Here are the density of states near the Fermi level, change in volume per atom and distance to the site's neighbours of 13 point defects in crystals that contain zirconium. None of these values is taken from experiment: each comes from my own PBE calculation in VASP 6.6.1.

\begin{tabular}{lrrrrr}
\hline
crystal & crystal structure & defect & DOS within 0.4 eV of the Fermi level (states/eV per atom) & change in volume (\%) & mean distance to neighbours (Å) \\
\hline
ZrHf & WC type & 5.56\% Ta & 1.040 & -0.516 & 3.15 \\
Zr2Rh3Mo & R-3m & Nb-doped, −1.5\% biaxial strain in the (0001) plane, cell of 24 atoms & 0.917 & -0.352 & 3.07 \\
ZrTiSi4 & F222 & 16.7\% Hf & 0.359 & -0.323 & 2.76 \\
Zr2TiPtSi4 & Pm & 25\% Zn & 0.473 & -1.395 & 2.69 \\
ZrS & Pmmn & 25\% Hf, +1\% biaxial strain in the (100) plane & 0.595 & -1.625 & 2.67 \\
ZrP2 & Pnma & V-doped, cell of 24 atoms & 0.290 & -2.698 & 2.62 \\
ZrHfCo4Si4 & P4/mmm & 12.5\% Al & 0.551 & 1.990 & 2.40 \\
Zr2Hf2CN3 & R-3m & 8.33\% O & 0.283 & 0.142 & 2.38 \\
ZrHfC2 & P4/mmm & 25\% O & 0.229 & -1.538 & 2.36 \\
Zr2Hf5N7 & C2/m & 14.3\% O & 0.332 & 0.288 & 2.35 \\
ZrTiN2 & P4/mmm & 12.5\% O & 0.379 & 0.774 & 2.35 \\
Zr8C3N5 & Cmm2 & 12.5\% Nb & 0.284 & -1.583 & 2.29 \\
Zr4CN3 & R-3m & 25\% Hf & 0.299 & -0.915 & 2.26 \\
\hline
\end{tabular}

The change in volume per atom ranges from −2.698 % for V-doped ZrP2 up to 1.990 % for ZrHfCo4Si4 with 12.5% Al. Knowing the change in volume per atom of a crystal in this table tells me little about its density of states near the Fermi level.